# Computed mean nearest-neighbour distance, ionisation energy and minimum direct gap for films with (10-10) faces

Collected here are the mean nearest-neighbour distance, ionisation energy and minimum direct gap of 9 films with (10-10) faces. None of the values is taken from experiment, since each was obtained in a PBEsol calculation with the unnamed code.

| crystal | crystal structure | film | mean nearest-neighbour distance (Å) | ionisation energy (eV) | minimum direct gap (eV) |
|---|---|---|---|---|---|
| BaCl2(10-10) | P-62m | 20.7 Å | 3.06 | 6.849 | 4.51 |
| CsCaBr3(10-10) | P6_3/mmc | 13.4 Å | 3.02 | 6.106 | 4.24 |
| MgTe(10-10) | NiAs type | 10.9 Å | 2.91 | 5.676 | 1.63 |
| Mg2SnS3(10-10) | P-3m1 | 13.1 Å | 2.50 | 4.128 | 0.90 |
| In2S3(10-10) | R-3c | 3.8 Å | 2.47 | 6.338 | 1.88 |
| AlAs(10-10) | wurtzite | 6.9 Å | 2.41 | 5.429 | 1.67 |
| ScInN2(10-10) | R-3m | 3.8 Å | 2.12 | 4.443 | 0.44 |
| In6PN5(10-10) | P31m | 5.5 Å | 2.12 | 5.165 | 0.81 |
| AlInCu2O4(10-10) | P-3m1 | 10.6 Å | 1.88 | 4.960 | 0.87 |

As a rule, though not without exceptions, the crystals with a larger minimum direct gap are also those with a larger mean nearest-neighbour distance. An exception to the trend appears when In2S3(10-10) is compared with MgTe(10-10). The minimum direct gap of In2S3(10-10), 1.88 eV, is larger than that of MgTe(10-10), 1.63 eV, and still its mean nearest-neighbour distance is smaller, 2.47 Å against 2.91 Å. Within the table, BaCl2(10-10) has the largest mean nearest-neighbour distance, at 3.06 Å, while AlInCu2O4(10-10) has the smallest, at 1.88 Å.